All values in the table are calculated. They cover the minimum optical phonon frequency, elastic constant C11 and elastic constant C33 of 12 crystals that contain aluminium and come from PBEsol runs in VASP.

| crystal | min. optical phonon at Γ (cm⁻¹) | C11 (GPa) | C33 (GPa) |
|---|---|---|---|
| TaAlMoC (P-6m2) | 68.74 | 360.5 | 333.74 |
| MnAl2Mo3 (P4mm) | 112.99 | 340.0 | 278.52 |
| Al4CoPtRu2 (P4/mmm) | 84.98 | 323.9 | 360.18 |
| AlInB2N4 (R3m) | 91.81 | 253.7 | 616.10 |
| BaAl2C2 (P-3m1) | 90.59 | 220.1 | 259.61 |
| Al3InAs2N2 (P-4m2) | 46.26 | 189.4 | 142.71 |
| Al4CuW (I4/mmm) | 50.11 | 159.9 | 286.84 |
| AlGa2InP4 (P-42m) | 77.16 | 118.4 | 123.37 |
| Al4SbAs3 (I-42m) | 81.23 | 99.7 | 98.90 |
| Al4InSb4P (I-4) | 64.80 | 89.9 | 84.23 |
| AlGaAg2S4 (I-42m) | 55.10 | 86.7 | 104.47 |
| AlCuTe2 (R-3m) | 54.19 | 64.8 | 190.84 |

On the whole, the elastic constant C11 is higher where the elastic constant C33 is higher. Compare AlCuTe2 and Al4SbAs3: 190.84 GPa against 98.90 GPa for the elastic constant C33, but 64.8 GPa against 99.7 GPa for the elastic constant C11, so the elastic constant C11 of AlCuTe2 is lower despite its higher elastic constant C33.